Listed below are 11 crystals that contain scandium together with their bulk modulus, density and Young's modulus, as calculated with SevenNet-l3i5 in SevenNet 0.13.0.

| crystal | structure | bulk modulus (GPa) | density (g/cm³) | Young's modulus (GPa) |
|---|---|---|---|---|
| Sc2AlInO6 | P-6m2 | 168.24 | 4.5 | 171 |
| Y2Sc2AlN5 | R3m | 178.81 | 5.0 | 248 |
| La2LuScO6 | R3 | 103.82 | 6.0 | 133 |
| ScInO3 | R-3c | 131.64 | 5.4 | 138 |
| Gd2LuScO6 | P2_1/c | 152.12 | 7.8 | 180 |
| ScTaGe4 | F222 | 112.95 | 8.2 | 144 |
| Sc2TaNbRu4 | P4/mmm | 196.37 | 9.8 | 142 |
| Sc4PClO4 | C2/m | 79.73 | 3.1 | 85 |
| ScAl3Ga4O12 | R3 | 203.71 | 5.1 | 241 |
| MgSc3C | Pm-3m | 88.91 | 2.9 | 111 |
| Sc2AlIn3N6 | P2/m | 180.91 | 6.4 | 232 |

In this set, no crystal exceeds ScAl3Ga4O12 in bulk modulus (203.71 GPa), and none falls below Sc4PClO4 (79.73 GPa). There is a general tendency for the Young's modulus to be higher where the bulk modulus is higher. The tendency breaks down for Sc2TaNbRu4 and Gd2LuScO6: Sc2TaNbRu4 has the higher bulk modulus of the two (196.37 GPa against 152.12 GPa), yet its Young's modulus (142 GPa) is lower than that of Gd2LuScO6 (180 GPa). For the 4 crystals that contain aluminium, the bulk modulus averages 182.92 GPa. The other crystals in the table average 123.65 GPa.